Band gaps of crystals of space group C2/m that contain bromine

We ran GLLB-SC in GPAW 26.7.0 on 7 crystals of space group C2/m that contain bromine. What came out is the band gaps you see in the table. Structures first, then these numbers. The structures were relaxed with PBE+D3(BJ). The mean atomic mass isn't a calculated result. It follows straight from the formula.

```
crystal  band gap (eV)  mean atomic mass (u)
InCuBr4            2.0                 83.00
CdHgBr4            3.2                105.44
SbBr3              3.5                 90.37
InBr3              4.3                 88.63
ZnCdBr4            4.7                 82.90
CaZnBr4            4.9                 70.85
MgZnBr4            5.3                 68.22
```

Which crystal has the largest band gap? That's MgZnBr4, at 5.3 eV. The smallest belongs to InCuBr4, at 2.0 eV. The mean atomic mass and the band gap mostly pull in opposite directions. The crystals with the higher mean atomic mass tend to have the smaller band gap. Here's an exception. The mean atomic mass of SbBr3, 90.37 u, is higher than the 83.00 u of InCuBr4. Even so, the band gap of SbBr3 is larger: 3.5 eV, where InCuBr4 has 2.0 eV.